# Net spin moments per atom for a set of crystals that contain oxygen

For 11 crystals that contain oxygen, the table gives the net spin moments per atom as obtained from AM05 calculations carried out with Quantum ESPRESSO. The crystal structures used here had been relaxed beforehand with PBEsol. Unlike the other columns, the mean atomic mass needs no calculation. It is fixed by the formula alone.

| crystal | structure | mean atomic mass (u) | net moment per atom (μB) |
|---|---|---|---|
| TiTaNbVO8 | Pmm2 | 42 | 0.21 |
| Li2IrO3 | C2/m | 42 | 0.17 |
| La2MnO4 | I4/mmm | 57 | 0.51 |
| TiNbV2O8 | Pm | 31 | 0.24 |
| CaRuPbBiO6 | F-43m | 65 | 0.30 |
| VO2 | fluorite | 28 | 0.33 |
| HfTiV2O8 | P2 | 38 | 0.17 |
| ZrTi2NbO8 | I-4m2 | 34 | 0.02 |
| VO2 | C2/m | 28 | 0.33 |
| CaFe2O4 | I4_1/amd | 31 | 0.00 |
| MnZnO3 | R32 | 34 | 0.00 |

The mean atomic mass does not follow the net spin moment per atom in any recognisable way here.